We ran PET-OMat-S calculations in UPET for 9 crystals of space group I-42d that contain selenium and report their minimum optical phonon frequency and lattice parameter a in the following table.

```
crystal  min. optical phonon at Γ (cm⁻¹)   a (Å)
InCuSe2                            53.91  5.8637
TlCuSe2                            44.62  5.9744
AlAgSe2                            27.23  6.0365
AlCuSe2                            56.81  5.6462
CuBSe2                             70.40  5.3350
NaGaSe2                            51.63  6.6537
Hg2SeS                             22.40  6.1362
GaCuSe2                            59.53  5.6762
InAgSe2                            28.91  6.2127
```

As a rule, the lattice parameter a tends to be smaller where the minimum optical phonon frequency is higher. Against the tendency, the lattice parameter a of NaGaSe2 is larger than that of AlAgSe2 (6.6537 Å against 6.0365 Å), even though NaGaSe2 has the higher minimum optical phonon frequency (51.63 cm⁻¹ against 27.23 cm⁻¹). The largest lattice parameter a belongs to NaGaSe2, at 6.6537 Å. The smallest belongs to CuBSe2, at 5.3350 Å.